### Formation energy and density of states near the Fermi level across crystals of space group Cmmm that contain nitrogen

The numbers in this table are calculated, not measured: formation energy and density of states near the Fermi level for 7 crystals of space group Cmmm that contain nitrogen, from PBEsol runs in CP2K. Mean atomic mass is worked out from the formula, not computed in the runs.

| crystal | mean atomic mass (u) | formation energy (eV/atom) | DOS within 0.2 eV of the Fermi level (states/eV per atom) |
|---|---|---|---|
| Hf4CN3 | 96 | -1.85 | 0.2 |
| Zr4CN3 | 52 | -1.75 | 0.3 |
| ZrHf2N | 116 | -1.15 | 0.4 |
| Ta4CN3 | 97 | -1.12 | 0.3 |
| Hf2TiN | 105 | -1.03 | 0.6 |
| Hf2TaN | 138 | -0.98 | 0.4 |
| Hf2NbN | 116 | -0.96 | 0.5 |

The formation energy runs from -1.85 eV/atom for Hf4CN3 up to -0.96 eV/atom for Hf2NbN. In most cases the crystal with the higher density of states near the Fermi level also has the higher formation energy. Compare ZrHf2N with Ta4CN3: density of states near the Fermi level is 0.4 states/eV per atom and 0.3 states/eV per atom, formation energy is -1.15 eV/atom and -1.12 eV/atom. So ZrHf2N has the higher density of states near the Fermi level but the lower formation energy. On average, the formation energy is -1.57 eV/atom for the 3 crystals that contain carbon and -1.03 eV/atom for the others.